For 9 crystals that contain oxygen, the minimum direct gaps were calculated in Quantum ESPRESSO with rVV10, and the table collects the results. The geometries used here came from an earlier relaxation with PBE. The mean atomic mass came from the formula, not from the calculations.

```
crystal     structure  minimum direct gap (eV)  mean atomic mass (u)
Ba2CaWO6         I4/m                      2.9                    59
LaInO3           Pnma                      2.6                    60
Hf3GeO8            C2                      4.2                    61
BaSrHfTiO6       Pmmm                      2.4                    55
GeSn3O8         P-4m2                      1.2                    46
KYSn2O6        P4/mmm                      1.9                    46
Zn5CdO6            Cm                      0.3                    45
Ba2CaHf3O9       Amm2                      4.0                    66
TiSnO4         I4_1md                      1.6                    38
```

Where the minimum direct gap was larger, the mean atomic mass was usually higher too. One exception was Ba2CaWO6: its minimum direct gap was larger than that of LaInO3 (2.9 eV against 2.6 eV), yet its mean atomic mass was lower (59 u against 60 u). Of all entries, the minimum direct gap was largest for Hf3GeO8 (4.2 eV) and smallest for Zn5CdO6 (0.3 eV). Calculations of this kind do not tell whether every crystal here can be made. Some of them exist only on paper.